Computed density of states near the Fermi level and substitution energy, point defects in crystals that contain tellurium

VASP was used with rVV10 to calculate the density of states near the Fermi level and substitution energy of the 16 point defects in crystals that contain tellurium tabulated below.

| crystal | crystal structure | defect | DOS within 0.4 eV of the Fermi level (states/eV per atom) | substitution energy (eV) |
|---|---|---|---|---|
| TiMo3Te2Se6 | Imm2 | As-doped, cell of 24 atoms | 0.6 | 1.3 |
| ZrMo3Te8 | Pm | Fe-doped, cell of 24 atoms | 0.6 | 0.8 |
| MgSiTe3 | R3m | Bi-doped, cell of 35 atoms | 0.6 | −0.4 |
| ZrWTe2S2 | P-6m2 | Se-doped, cell of 24 atoms | 0.5 | −0.6 |
| SnPbTeSe2 | R3m | Br-doped, cell of 35 atoms | 0.5 | −1.6 |
| NbMoTe4 | P-6m2 | W-doped, cell of 24 atoms | 0.5 | 0.6 |
| Hf4TaTe4S6 | P-3m1 | I-doped, cell of 60 atoms | 0.4 | −0.4 |
| HgSnTeSe | Pm | Ga-doped, −1.6% biaxial strain in the (100) plane, cell of 32 atoms | 0.4 | −0.5 |
| WMoTe4 | P2_1/m | Ta-doped, cell of 24 atoms | 0.4 | −0.8 |
| VWTe2Se2 | P-6m2 | I-doped, cell of 24 atoms | 0.3 | −0.4 |
| Sc2GeTe2Se2 | R3m | Cl-doped, cell of 28 atoms | 0.3 | −0.6 |
| Hf5Te3Se7 | P3m1 | Nb-doped, cell of 45 atoms | 0.3 | 1.6 |
| HfTe2 | CdI2 type | Se-doped, cell of 27 atoms | 0.3 | −0.7 |
| Hf3TaTeSe7 | P3m1 | Re-doped, cell of 48 atoms | 0.2 | 1.2 |
| CdSnTeSe | R3m | In-doped, cell of 28 atoms | 0.2 | 0.0 |
| Ge3Bi2Te6 | Cm | In-doped, cell of 33 atoms | 0.2 | −0.3 |

The substitution energy of a crystal here gives little indication of its density of states near the Fermi level. The mean substitution energy is −0.7 eV for the 3 crystals that contain tin and 0.1 eV for those that do not. The values of substitution energy span from −1.6 eV (Br-doped SnPbTeSe2) up to 1.6 eV (Nb-doped Hf5Te3Se7).

The pure elements serve as the source and sink of exchanged atoms, and all defects are neutral.